**Calculated density, net spin moment per atom and mean nearest-neighbour distance of crystals that contain phosphorus**

Here you'll find 7 crystals that contain phosphorus. For each, the density, net spin moment per atom and mean nearest-neighbour distance were calculated with rev-vdW-DF2 in VASP.

```
crystal             density (g/cm³)  net moment per atom (μB)  mean nearest-neighbour distance (Å)
Mn2P2Se3S3 (Cm)                 3.9                      0.00                               2.2035
MnBePCl (Cm)                    2.8                      0.00                               2.2242
Mn2SbP2 (P6_3/mmc)              6.3                      0.79                               2.3714
Ni2SbPS6 (P31m)                 4.0                      0.18                               2.2284
Mn2BiP2 (P6_3/mmc)              7.5                      0.89                               2.4027
Cr2PIBr2 (Pmm2)                 4.8                      1.00                               2.4918
Mn2PCl (P4mm)                   3.8                      0.00                               2.3527
```

Cr2PIBr2 comes out on top for mean nearest-neighbour distance with 2.4918 Å, while Mn2P2Se3S3 sits at the bottom with 2.2035 Å. Crystals with a larger net spin moment per atom tend to have a larger mean nearest-neighbour distance as well. Ni2SbPS6 doesn't follow this tendency: its net spin moment per atom is larger than that of Mn2PCl (0.18 μB against 0.00 μB), yet its mean nearest-neighbour distance is smaller (2.2284 Å against 2.3527 Å).